**Band gaps for a set of crystals of two elements**

Table contents: band gaps of 8 crystals of two elements, from rSCAN calculations performed with VASP. Structural relaxation was performed with rev-vdW-DF2 before the property calculations. Unlike the other columns, the mean atomic mass follows from the chemical formula rather than from calculation.

| crystal | structure | mean atomic mass (u) | band gap (eV) |
|---|---|---|---|
| BSb | P6_3/mmc | 66.28 | 0.00 |
| BAs | P6_3/mmc | 42.87 | 0.00 |
| MoS2 | P6_3/mmc | 53.36 | 0.98 |
| WS2 | P6_3/mmc | 82.65 | 1.11 |
| NiCl2 | R-3m | 43.20 | 2.02 |
| MnCl2 | R-3m | 41.95 | 2.99 |
| BN | Fmm2 | 12.41 | 3.87 |
| MgCl2 | CdI2 type | 31.74 | 6.25 |

A larger band gap is mostly accompanied by a lower mean atomic mass. Compared with BAs, WS2 has a larger band gap (1.11 eV against 0.00 eV), while its mean atomic mass is higher (82.65 u against 42.87 u). For the subset of 3 crystals that contain chlorine, the mean band gap is 3.75 eV. For the remaining crystals it is 1.19 eV.